Table of volume per atom, formation energy and density for crystals that contain titanium

Using Quantum ESPRESSO and rev-vdW-DF2, we calculated the volume per atom, formation energy and density for 20 crystals that contain titanium, and the table shows the results. Mean atomic masses need no calculations of this kind, since the formula fixes them.

```
crystal      structure  volume per atom (Å³)  mean atomic mass (u)  formation energy (eV/atom)  density (g/cm³)
ZrTiSe2S2        P-3m1                22.118                  60.2                       -1.43             4.52
TiPtS4            P2/m                18.974                  61.9                       -0.90             5.41
TiSnSe4          P-3m1                24.184                  80.4                       -0.71             5.52
TiTeSe           P-3m1                24.395                  84.8                       -0.93             5.77
Ti2PTe2           R-3m                21.813                  76.4                       -0.95             5.81
TiMoTe2S2        P-6m2                21.674                  77.2                       -0.69             5.91
TiTe2        CdI2 type                26.662                 101.0                       -0.72             6.29
TiSnTe4          P-3m1                29.547                 112.8                       -0.37             6.34
ZrTiTe4          P-3m1                28.168                 108.2                       -0.80             6.38
HfTiSe4          P-3m1                23.308                  90.4                       -1.24             6.44
Ti3WTe6Se2        P3m1                25.636                 104.2                       -0.56             6.75
HfTiTe2Se2          Pm                25.925                 106.6                       -1.00             6.83
TiPt2Se3S3        P3m1                20.061                  85.7                       -0.68             7.09
TiWSe4           P-6m2                21.286                  91.3                       -0.78             7.12
HfTiTe4          P-3m1                28.196                 122.8                       -0.76             7.23
Ti2WMoTe8        P-6m2                26.335                 116.4                       -0.35             7.34
TiPd4Te6Se4       P3m1                23.439                 103.7                       -0.35             7.34
TiReMo2Te8       P-6m2                26.157                 120.6                       -0.19             7.65
TiWTe4           P-6m2                26.443                 123.7                       -0.30             7.77
TiW4              R-3m                15.802                 156.6                       -0.11            16.46
```

There is a clear tendency here for a higher density to come with a higher formation energy. Not every crystal fits. HfTiTe2Se2 has a density of 6.83 g/cm³ and TiSnSe4 one of 5.52 g/cm³, so the density of HfTiTe2Se2 is higher. Yet the formation energy of HfTiTe2Se2 is lower: -1.00 eV/atom against -0.71 eV/atom.

TiWSe4 and TiSnTe4 break the pattern too: TiWSe4 has the higher density (7.12 g/cm³ against 6.34 g/cm³), yet its formation energy is lower than that of TiSnTe4 (-0.78 eV/atom against -0.37 eV/atom). The 3 crystals that contain hafnium have a mean formation energy of -1.00 eV/atom, compared with -0.64 eV/atom for the rest.